Below are the density and formation energy of 8 crystals of four elements. They come from PBEsol+D3(BJ) calculations in the unnamed code. The mean atomic mass follows directly from the composition. It is not computed.

```
crystal     structure  density (g/cm³)  mean atomic mass (u)  formation energy (eV/atom)
InB3P2N2         Pmm2            3.809                  29.7                        0.22
GaB3P2N2         Pmm2            3.223                  24.0                       −0.06
AlB3P2N2         Pmm2            2.555                  18.7                       −0.19
AlGaAg2S4         I-4            4.526                  55.1                       −0.69
AlGaIn2O6          R3            6.554                  42.2                       −2.07
ScAl2Ag3O6       C2/m            6.249                  43.2                       −2.11
Mg2SiSnO6          R3            4.933                  29.1                       −2.55
KLaZr2O6        I-42m            5.652                  45.6                       −3.31
```

In most cases, a higher formation energy goes with a lower density. InB3P2N2 and AlB3P2N2 go against this trend. The formation energy of InB3P2N2 is higher (0.22 eV/atom against −0.19 eV/atom). Yet its density is higher: 3.809 g/cm³ against 2.555 g/cm³. Along AlB3P2N2 −0.19 eV/atom, GaB3P2N2 −0.06 eV/atom, InB3P2N2 0.22 eV/atom, the formation energy goes up at each step. The series differs in one element, which moves down its group.